**Calculated minimum optical phonon frequency and density for crystals of space group R32**

This table gives the minimum optical phonon frequency and density of 14 crystals of space group R32. The values are results of calculations with MACE-MPA-0 in MACE. The mean atomic mass in the table was not computed. It is fixed by the chemical formula.

| crystal | min. optical phonon at Γ (cm⁻¹) | density (g/cm³) | mean atomic mass (u) |
|---|---|---|---|
| PtRh2 | 80.22 | 15.2 | 133.63 |
| LaLuIn2O6 | -173.75 | 7.7 | 63.95 |
| Sc2SnPbO6 | -173.86 | 6.3 | 51.18 |
| LaYAl2O6 | -76.34 | 5.8 | 37.78 |
| SrZr3O6 | -181.03 | 5.6 | 45.73 |
| SrAl2SnO6 | -229.96 | 5.4 | 35.63 |
| LaScAl2O6 | -226.88 | 5.3 | 33.38 |
| SrSc2SnO6 | -175.82 | 4.8 | 39.22 |
| KP2HO6 | -1230.24 | 4.0 | 19.80 |
| AlInS3 | 79.90 | 3.9 | 47.60 |
| CsLiNb2S6 | -153.09 | 3.8 | 51.80 |
| RbLiNb2S6 | -142.94 | 3.6 | 47.06 |
| Sc2PbB2Se7 | -27.05 | 3.5 | 72.63 |
| KLiNb2S6 | -143.13 | 3.3 | 42.42 |

On the whole, the minimum optical phonon frequency is higher where the mean atomic mass is higher. This is a tendency, not a law. Not every pair follows this. Sc2SnPbO6 has a mean atomic mass of 51.18 u, and LaYAl2O6 one of 37.78 u. The minimum optical phonon frequency of Sc2SnPbO6 is lower, however, at -173.86 cm⁻¹ compared with -76.34 cm⁻¹. Going down the group in the series KLiNb2S6 -143.13 cm⁻¹, RbLiNb2S6 -142.94 cm⁻¹, CsLiNb2S6 -153.09 cm⁻¹, the minimum optical phonon frequency changes direction along the way. Some frequencies in the table are listed as negative. These are imaginary frequencies by convention. They show that the structure is not stable in this form.